Computed minimum direct gaps for crystals of space group Pm

Using VASP 6.6.1 with rSCAN, the minimum direct gaps were computed for 14 crystals of space group Pm. The table below summarises the results. Before these calculations, the structures had been relaxed using PBEsol. No calculation was needed for the mean atomic mass, which was derived from the formula of each crystal.

<table>
<tr><th>crystal</th><th>minimum direct gap (eV)</th><th>mean atomic mass (u)</th></tr>
<tr><td>Al2Ga2PN3</td><td>0.25</td><td>33.30</td></tr>
<tr><td>La2Br3Cl3</td><td>3.95</td><td>77.99</td></tr>
<tr><td>ZrHfSnPb3O9</td><td>3.36</td><td>76.93</td></tr>
<tr><td>SiGe5N8</td><td>3.09</td><td>35.95</td></tr>
<tr><td>SiGe2SnO8</td><td>2.45</td><td>35.00</td></tr>
<tr><td>ZrTi3O8</td><td>3.62</td><td>30.23</td></tr>
<tr><td>ZrGe3O8</td><td>4.02</td><td>36.43</td></tr>
<tr><td>ZrSi3O8</td><td>4.52</td><td>25.29</td></tr>
<tr><td>Hf3Si3N8</td><td>2.62</td><td>52.27</td></tr>
<tr><td>MgCd2HgTe4</td><td>1.10</td><td>120.01</td></tr>
<tr><td>Cd4TeSe2S</td><td>0.89</td><td>95.91</td></tr>
<tr><td>Si6GeSn</td><td>0.49</td><td>44.98</td></tr>
<tr><td>ZnBe3SO3</td><td>1.96</td><td>21.56</td></tr>
<tr><td>ZrTi2Pb3O9</td><td>2.57</td><td>63.50</td></tr>
</table>

No clear relation between the minimum direct gap and the mean atomic mass was apparent in this table. The largest minimum direct gap in the table was that of ZrSi3O8 (4.52 eV), and the smallest was that of Al2Ga2PN3 (0.25 eV).